Results for crystals that contain silicon: maximum zone-centre phonon frequency without LO shift, volume per atom, minimum optical phonon frequency and formation energy

This table gives calculated values of the maximum zone-centre phonon frequency without LO shift, volume per atom, minimum optical phonon frequency and formation energy for 6 crystals that contain silicon. All calculations were carried out with vdW-DF-cx in SIESTA.

| crystal | structure | max. phonon at Γ, no LO shift (cm⁻¹) | volume per atom (Å³) | min. optical phonon at Γ (cm⁻¹) | formation energy (eV/atom) |
|---|---|---|---|---|---|
| Si3N4 | P6_3/m | 1033.89 | 10.638 | 169 | -1.3255 |
| ZnSiN2 | P-6m2 | 717.84 | 11.551 | -242 | 0.1623 |
| NiRuSi2 | P2_1 | 439.67 | 12.200 | 142 | -0.6184 |
| AlSiPbH | P3m1 | 1301.88 | 18.626 | -26 | 0.2014 |
| SiSnAs2 | I-42d | 388.49 | 24.208 | 41 | 0.0732 |
| SiPbAs2 | I-42d | 401.97 | 25.040 | 44 | 0.0362 |

- The highest formation energy here is that of AlSiPbH, 0.2014 eV/atom, and the lowest is found for Si3N4, -1.3255 eV/atom.
- There is a general tendency for the minimum optical phonon frequency to fall as the formation energy rises: a higher formation energy mostly goes with a lower minimum optical phonon frequency.
- Compare AlSiPbH with ZnSiN2: AlSiPbH has the higher formation energy (0.2014 eV/atom against 0.1623 eV/atom) but the higher minimum optical phonon frequency (-26 cm⁻¹ against -242 cm⁻¹).

Look down the phonon frequencies in the table above. A negative number there stands for an imaginary frequency, and this tells us that the structure is unstable in this form.